**The mean nearest-neighbour distance, formation energy and density of crystals that contain nitrogen**

What follows is a table of 8 crystals that contain nitrogen, each given with its mean nearest-neighbour distance, formation energy and density. None of these figures was measured: they come from calculations with PBE, carried out in VASP.

| crystal | structure | mean nearest-neighbour distance (Å) | formation energy (eV/atom) | density (g/cm³) |
|---|---|---|---|---|
| Ti3AlN | Pm-3m | 2.23 | −0.955 | 4.358 |
| ScAl4GaIn2N8 | Cm | 1.95 | −0.849 | 4.666 |
| Ge2SiN4 | I-42d | 1.79 | −0.323 | 4.889 |
| Sc3Ga2N5 | C2/m | 2.17 | −1.105 | 5.246 |
| HfTiSnN3 | P3m1 | 2.20 | −1.011 | 7.865 |
| ZrHfNbCN2 | Pmmn | 2.24 | −1.309 | 9.448 |
| Hf3Mo3CN5 | P3m1 | 2.19 | −0.873 | 11.339 |
| Hf5NbN6 | C2/m | 2.23 | −1.646 | 12.826 |

A higher formation energy usually goes along with a smaller mean nearest-neighbour distance, although the pattern is not strict. The trend fails for Ti3AlN against Sc3Ga2N5: Ti3AlN leads in formation energy (−0.955 eV/atom against −1.105 eV/atom), but its mean nearest-neighbour distance is larger (2.23 Å against 2.17 Å). The mean nearest-neighbour distance ranges from 1.79 Å for Ge2SiN4 to 2.24 Å for ZrHfNbCN2.

It should be kept in mind that such calculations say nothing about whether every one of these crystals can be synthesised. Some are known only as theoretical structures.